**Computed band gap and density of crystals of space group P1**

The following table holds the band gap and density of 13 crystals of space group P1. All values come from calculations with PBEsol in GPAW 26.7.0.

```
crystal,band gap (eV),density (g/cm³)
Si3Ge5,0.0,4.7
Cu3SbS4,0.0,5.0
ZnCu2GeTeSe3,0.0,5.8
Te5Se7,0.0,6.1
Ta4Nb2CN2,0.0,13.2
AuPtGe7Sn,0.0,9.0
ZrHf3Se8,0.5,7.8
Be2SiGeAs2P2,0.6,3.8
YScAl2N4,0.9,4.7
Ga2HgS4,1.0,5.0
Li2AlGaTe2Se2,2.0,4.2
ZrHfTi2O8,2.9,6.3
ZrHf2SnO8,3.4,8.3
```

Ta4Nb2CN2 has the highest density in the table (13.2 g/cm³), and Be2SiGeAs2P2 has the lowest density (3.8 g/cm³). In this table the band gap and the density show no clear relation.